Calculated formation energy, band gap, lattice parameter a and density of crystals of space group I-42m

For each of 16 crystals of space group I-42m, the table lists the formation energy, band gap, lattice parameter a and density. These are computed values, obtained with optB88-vdW as implemented in SIESTA.

```json
[
  {"crystal": "Hf3TiO8", "formation energy (eV/atom)": -3.751, "band gap (eV)": 3.3, "a (Å)": 5.04, "density (g/cm³)": 8.88},
  {"crystal": "HfTi3O8", "formation energy (eV/atom)": -3.477, "band gap (eV)": 2.5, "a (Å)": 4.88, "density (g/cm³)": 6.00},
  {"crystal": "ScTi2AgO6", "formation energy (eV/atom)": -2.960, "band gap (eV)": 1.5, "a (Å)": 5.29, "density (g/cm³)": 5.21},
  {"crystal": "ScTi2CuO6", "formation energy (eV/atom)": -2.924, "band gap (eV)": 0.8, "a (Å)": 5.26, "density (g/cm³)": 4.67},
  {"crystal": "ScTi2AuO6", "formation energy (eV/atom)": -2.800, "band gap (eV)": 0.7, "a (Å)": 5.30, "density (g/cm³)": 6.50},
  {"crystal": "SrCaRu2O6", "formation energy (eV/atom)": -2.187, "band gap (eV)": 0.0, "a (Å)": 5.48, "density (g/cm³)": 5.87},
  {"crystal": "BaCaRu2O6", "formation energy (eV/atom)": -2.152, "band gap (eV)": 0.0, "a (Å)": 5.57, "density (g/cm³)": 6.30},
  {"crystal": "CaRu2PbO6", "formation energy (eV/atom)": -1.711, "band gap (eV)": 0.0, "a (Å)": 5.50, "density (g/cm³)": 7.43},
  {"crystal": "Mg2ScCuS4", "formation energy (eV/atom)": -1.560, "band gap (eV)": 2.1, "a (Å)": 5.59, "density (g/cm³)": 2.65},
  {"crystal": "Mg2InCuS4", "formation energy (eV/atom)": -1.190, "band gap (eV)": 1.1, "a (Å)": 5.69, "density (g/cm³)": 3.25},
  {"crystal": "Ca2InAgSe4", "formation energy (eV/atom)": -1.125, "band gap (eV)": 1.1, "a (Å)": 6.55, "density (g/cm³)": 4.04},
  {"crystal": "NaMn2InS4", "formation energy (eV/atom)": -0.908, "band gap (eV)": 1.4, "a (Å)": 5.84, "density (g/cm³)": 3.29},
  {"crystal": "Mg2InAgSe4", "formation energy (eV/atom)": -0.872, "band gap (eV)": 1.1, "a (Å)": 6.13, "density (g/cm³)": 4.37},
  {"crystal": "NaMn2InSe4", "formation energy (eV/atom)": -0.643, "band gap (eV)": 1.4, "a (Å)": 6.17, "density (g/cm³)": 4.23},
  {"crystal": "NaMn2InTe4", "formation energy (eV/atom)": -0.310, "band gap (eV)": 1.0, "a (Å)": 6.62, "density (g/cm³)": 4.57},
  {"crystal": "Cu2HgSnSe4", "formation energy (eV/atom)": -0.252, "band gap (eV)": 0.0, "a (Å)": 6.00, "density (g/cm³)": 6.05}
]
```

On the whole, a larger lattice parameter a goes together with a higher formation energy in this table. Compare Ca2InAgSe4 with Cu2HgSnSe4. The lattice parameter a of Ca2InAgSe4 is larger (6.55 Å against 6.00 Å), while its formation energy is lower (-1.125 eV/atom against -0.252 eV/atom), contrary to the tendency. Going down a group in the series NaMn2InS4 5.84 Å, NaMn2InSe4 6.17 Å, NaMn2InTe4 6.62 Å, the lattice parameter a increases at every step.

These calculations say nothing about whether all of the crystals can be made, and several of them exist only on paper.